For 12 arsenic-doped crystals that contain selenium, the following table gives the distance to the site's neighbours, substitution energy and maximum gap near the Fermi level as calculated with rev-vdW-DF2 in VASP.

| crystal | crystal structure | defect | mean distance to neighbours (Å) | substitution energy (eV) | max. gap near the Fermi level (eV) |
|---|---|---|---|---|---|
| PbSe | Cmcm | As-doped, cell of 24 atoms | 3.00 | 1.8 | 0.5 |
| SnSb2Te2Se2 | R3m | As-doped, cell of 28 atoms | 2.80 | 0.4 | 0.3 |
| SbSeI | P2_1/c | As-doped, cell of 36 atoms | 2.75 | 1.4 | 1.1 |
| WMoTe3Se | P3m1 | As-doped, cell of 24 atoms | 2.58 | 0.6 | 0.3 |
| WMo3Te5Se3 | P3m1 | As-doped, cell of 36 atoms | 2.57 | 0.7 | 0.5 |
| W2Se3S | P3m1 | As-doped, cell of 24 atoms | 2.56 | 1.4 | 0.8 |
| WSeS | P-3m1 | As-doped, cell of 24 atoms | 2.56 | 1.5 | 0.7 |
| MoSe2 | R3m | As-doped, cell of 36 atoms | 2.56 | 1.4 | 0.7 |
| W4SeS7 | P3m1 | As-doped, cell of 36 atoms | 2.55 | 2.1 | 0.6 |
| WMo2Se2S4 | P3m1 | As-doped, cell of 36 atoms | 2.55 | 1.4 | 0.4 |
| WMoTe2Se2 | P3m1 | As-doped, cell of 24 atoms | 2.54 | 1.2 | 0.4 |
| WMoTe2SeS | P3m1 | As-doped, cell of 24 atoms | 2.53 | 1.3 | 0.2 |

In this table, the maximum gap near the Fermi level and the distance to the site's neighbours show no clear relation to each other. The 8 crystals that contain tungsten have a mean distance to the site's neighbours of 2.55 Å. The others average 2.78 Å. Looking down the distance to the site's neighbours column, the largest value belongs to As-doped PbSe (3.00 Å) and the smallest to As-doped WMoTe2SeS (2.53 Å). We treat the defects as neutral, with energies given for exchange of atoms with the pure elements.